# Films with (110) faces that contain oxygen: calculated surface energy and mean nearest-neighbour distance

The table below lists the surface energy and mean nearest-neighbour distance of 16 films with (110) faces that contain oxygen, calculated with rigid-ion Morse in LAMMPS.

| crystal | crystal structure | film | surface energy (J/m²) | mean nearest-neighbour distance (Å) |
|---|---|---|---|---|
| BaO(110) | rock salt | 7.9 Å | 1.00 | 2.701 |
| CaO(110) | rock salt | 6.8 Å | 1.47 | 2.337 |
| Ba2Sn3O8(110) | C2/m | 11.4 Å | 1.11 | 2.103 |
| MgZnO2(110) | P4/mmm | 10.6 Å | 1.05 | 2.094 |
| Mg3Zn2O5(110) | I4/mmm | 6.4 Å | 1.06 | 2.087 |
| Mg4ZnO5(110) | I4/m | 9.4 Å | 1.64 | 2.046 |
| SnO2(110) | rutile | 10.1 Å | 1.94 | 2.005 |
| ZnO(110) | zinc blende | 4.8 Å | 1.29 | 1.909 |
| ZrTiO4(110) | Pmc2_1 | 7.2 Å | 0.82 | 1.886 |
| Ca2Ge3O8(110) | C2/m | 10.3 Å | 1.30 | 1.856 |
| GeO2(110) | rutile | 12.5 Å | 1.90 | 1.831 |
| GeSnO4(110) | I4_1md | 4.6 Å | 1.96 | 1.807 |
| TiO2(110) | I4_1/amd | 5.4 Å | 1.98 | 1.788 |
| Al2O3(110) | C2/m | 5.7 Å | 2.60 | 1.729 |
| ZrSiO4(110) | I4_1/amd | 7.1 Å | 2.28 | 1.695 |
| SnSiO4(110) | I4_1/amd | 9.3 Å | 2.13 | 1.691 |

- At the top of the mean nearest-neighbour distance range sits BaO(110) with 2.701 Å. At the bottom is SnSiO4(110) with 1.691 Å.
- By and large, mean nearest-neighbour distance decreases as surface energy increases across these crystals.
- Against the tendency, CaO(110) shows a higher surface energy than ZrTiO4(110) (1.47 J/m² vs. 0.82 J/m²), while its mean nearest-neighbour distance is larger (2.337 Å vs. 1.886 Å).